### Results for crystals of space group P4mm that contain silver: formation energy, density and lattice parameter a

The table lists formation energy, density and lattice parameter a for 7 crystals of space group P4mm that contain silver, calculated with SevenNet-l3i5 in SevenNet 0.13.0.

| crystal | formation energy (eV/atom) | density (g/cm³) | a (Å) |
|---|---|---|---|
| Fe2Co3Ag3 | 0.1739 | 8.99 | 3.95 |
| Fe2Ni3Ag3 | 0.1682 | 9.12 | 3.88 |
| CuAgIrRu | 0.1583 | 13.04 | 2.75 |
| Fe2Ag3Pd3 | 0.1030 | 10.12 | 4.02 |
| InAg9SnSb | -0.0043 | 9.38 | 4.28 |
| AlCoAgPt | -0.1457 | 11.34 | 2.89 |
| AlAgPtIr | -0.2816 | 14.00 | 2.85 |

There is a general tendency for a higher density to go with a smaller lattice parameter a. A departure from this pattern is seen for Fe2Ag3Pd3 and Fe2Ni3Ag3. Their densities are 10.12 g/cm³ and 9.12 g/cm³, so Fe2Ag3Pd3 has the higher density, but the lattice parameters a are 4.02 Å and 3.88 Å, so the lattice parameter a of Fe2Ag3Pd3 is larger. Among these crystals, InAg9SnSb has the largest lattice parameter a, 4.28 Å, and CuAgIrRu has the smallest, 2.75 Å. Separating the table into crystals that contain iron and those that do not gives mean lattice parameters a of 3.95 Å for the 3 in the first group and 3.19 Å for the rest.